Shear modulus and mean nearest-neighbour distance for crystals with the zinc-blende structure

For this exercise, 19 crystals with the zinc-blende structure were calculated with PET-OMat-S in UPET, and the table gives their shear modulus and mean nearest-neighbour distance. Unlike the other columns, the mean atomic mass comes straight from the formula and not from the calculations.

| crystal | shear modulus (GPa) | mean nearest-neighbour distance (Å) | mean atomic mass (u) |
|---|---|---|---|
| YSb | 2.4 | 3.0124 | 105.3 |
| PtSi | 2.9 | 2.3482 | 111.6 |
| AgI | 5.3 | 2.8701 | 117.4 |
| CuSe | 8.8 | 2.3784 | 71.3 |
| InBi | 9.4 | 2.9720 | 161.9 |
| CuBr | 12.4 | 2.4692 | 71.7 |
| CdTe | 12.7 | 2.8696 | 120.0 |
| HgS | 17.3 | 2.5974 | 116.3 |
| InAs | 26.1 | 2.6814 | 94.9 |
| GeSn | 27.2 | 2.6907 | 95.7 |
| AlSb | 28.2 | 2.6977 | 74.4 |
| CoN | 32.7 | 1.8399 | 36.5 |
| GaAs | 38.3 | 2.4922 | 72.3 |
| HfC | 47.7 | 2.1803 | 95.3 |
| ScN | 49.0 | 2.1199 | 29.5 |
| SiGe | 53.3 | 2.4250 | 50.4 |
| FeN | 56.6 | 1.8296 | 34.9 |
| TiN | 73.0 | 1.9924 | 30.9 |
| GeC | 142.1 | 1.9932 | 42.3 |

As a rule, the mean atomic mass and the mean nearest-neighbour distance rise together here, although the rule need not hold for every pair. Not every pair follows this. Although PtSi has a higher mean atomic mass than AlSb (111.6 u against 74.4 u), its mean nearest-neighbour distance is smaller (2.3482 Å against 2.6977 Å). Of the crystals in the table, YSb has the largest mean nearest-neighbour distance, 3.0124 Å, and FeN the smallest, 1.8296 Å.